**Computed values of volume per atom and density for crystals that contain nickel**

For 13 crystals that contain nickel, the volume per atom and density given below were calculated with MS-PBEl, using VASP 6.6.1. The column of mean atomic mass depends only on the formula of each crystal, not on the calculations.

```
crystal        structure  volume per atom (Å³)  density (g/cm³)  mean atomic mass (u)
Ni3Ge         Cu3Au type                 10.98              9.4                    62
In2Ni6C            Fm-3m                 11.84              9.3                    66
AlNi           CsCl type                 11.86              6.0                    43
InNi3             I4/mmm                 12.59              9.6                    73
TaNi2Si2          I4/mmm                 12.65              9.3                    71
HfNi2Si2          I4/mmm                 13.33              8.8                    70
Nb2NiSi2            Immm                 14.12              7.1                    60
TiNiGe      half-Heusler                 14.82              6.7                    60
Al4CoNi           P4/mmm                 14.97              4.2                    38
Al2Ni       antifluorite                 15.09              4.1                    38
ZrTiNi2Ge2         P-4m2                 15.76              7.1                    67
ZrNiGe      half-Heusler                 16.69              7.4                    74
In4NiPd           P4/mmm                 20.68              8.4                   104
```

Of the crystals listed, InNi3 has the highest density (9.6 g/cm³) and Al2Ni the lowest (4.1 g/cm³). Where the mean atomic mass is higher, the density is mostly higher too. ZrNiGe departs from this tendency: its mean atomic mass is higher than that of Ni3Ge (74 u against 62 u), yet its density is lower (7.4 g/cm³ against 9.4 g/cm³). For ZrNiGe, the heavier atoms are more than offset by a larger volume per atom, 16.69 Å³ compared with 10.98 Å³ for Ni3Ge, and ZrNiGe is consequently less dense than Ni3Ge.